### Outward shift of the neighbours, maximum gap near the Fermi level and defect formation energy of point defects in crystals that contain oxygen

Here we give the outward shift of the neighbours, maximum gap near the Fermi level and defect formation energy for 12 point defects in crystals that contain oxygen. These are calculated values, obtained with PW91 in SIESTA 5.4.2.

```
crystal    crystal structure                                      defect  mean outward shift of neighbours (Å)  max. gap near the Fermi level (eV)  defect formation energy (eV)
MgZn5O6                 P3m1   O vacancy (site 4 of 6), cell of 35 atoms                                 −0.22                                1.30                         4.073
HfSnO4                  Cmmm         Hf-on-Sn antisite, cell of 24 atoms                                 −0.01                                1.99                        −6.071
Mg2ZnCdO4               P3m1  Mg vacancy (site 2 of 2), cell of 31 atoms                                  0.19                                0.84                         8.575
TiO2                P4_2/mnm                Ti vacancy, cell of 23 atoms                                  0.21                                1.56                         4.986
SnO2                P4_2/mnm                Sn vacancy, cell of 23 atoms                                  0.05                                0.32                         6.232
MgZnO2                  R-3m                Zn vacancy, cell of 27 atoms                                  0.14                                2.80                         5.463
MgCO3                   R-3c                 O vacancy, cell of 39 atoms                                 −0.19                                3.32                         5.000
CaMgZnO3                P3m1                Zn vacancy, cell of 23 atoms                                  0.28                                2.04                         5.491
SrMoO4                I4_1/a                Sr vacancy, cell of 23 atoms                                  0.10                                3.19                        11.239
KNa2AuO2                Pnnm                 O vacancy, cell of 23 atoms                                 −0.05                                1.53                         3.409
LiPbIO                  C2/m                 I vacancy, cell of 23 atoms                                  0.37                                2.14                         3.284
ZrHfO4                 P-4m2                Hf vacancy, cell of 23 atoms                                  0.10                                2.90                        16.104
```

The Hf vacancy in ZrHfO4 has the highest defect formation energy in the set, at 16.104 eV, while the lowest defect formation energy belongs to the Hf-on-Sn antisite in HfSnO4, at −6.071 eV. Across the table, the maximum gap near the Fermi level does not follow the defect formation energy in any obvious way.